# Computed volume per atom and density for crystals of four elements

For 19 crystals of four elements, the volume per atom and density were calculated with PBE+D3(BJ) using GPAW, and the results are given in the following table.

\begin{tabular}{lrr}
\hline
crystal & volume per atom (Å³) & density (g/cm³) \\
\hline
TaInAs2Cl2 (Pm) & 25.5 & 5.609 \\
TiPtSe2S2 (P3m1) & 20.0 & 6.419 \\
W2Mo2Se5S3 (P3m1) & 18.8 & 7.722 \\
ReWMo2S8 (Pm) & 17.1 & 6.633 \\
Ga4Tl4Se5S3 (P3m1) & 26.3 & 6.267 \\
ZrHf2NbS8 (P-3m1) & 20.8 & 5.311 \\
YBiTeO2 (I4mm) & 19.3 & 7.889 \\
GeSnSe2S2 (P2/m) & 22.6 & 5.070 \\
BaCdCl2F2 (R-3m) & 24.5 & 4.054 \\
TaWTeSe3 (P3m1) & 21.6 & 9.348 \\
Ta2NbMoS8 (P-6m2) & 18.5 & 6.042 \\
Al2GePbI2 (P3m1) & 27.8 & 5.841 \\
AlGaSbP (P3m1) & 24.3 & 4.265 \\
HfSn2Se4S2 (Cm) & 24.4 & 6.018 \\
Hf2TeSeS2 (Pm) & 24.1 & 7.207 \\
GeSnSb4Se8 (Cm) & 25.9 & 5.992 \\
GeSnSb4Te8 (Cm) & 30.8 & 6.540 \\
Bi5SbTe8Se (Cm) & 32.5 & 7.723 \\
Bi4Te2Se3S (C2/m) & 29.4 & 7.670 \\
\hline
\end{tabular}

- The highest density in the table was that of TaWTeSe3 (9.348 g/cm³), and the lowest was that of BaCdCl2F2 (4.054 g/cm³).
- The values did not reveal any clear connection between the volume per atom and the density.
- Density follows from two quantities: the mean atomic mass and the volume per atom. Dividing the first (in u) by the second (in Å³) and multiplying by 1.6605 yielded g/cm³.
- For AlGaSbP and Hf2TeSeS2, the volume per atom was close (24.3 Å³ and 24.1 Å³), whereas the density was not: 4.265 g/cm³ for AlGaSbP and 7.207 g/cm³ for Hf2TeSeS2.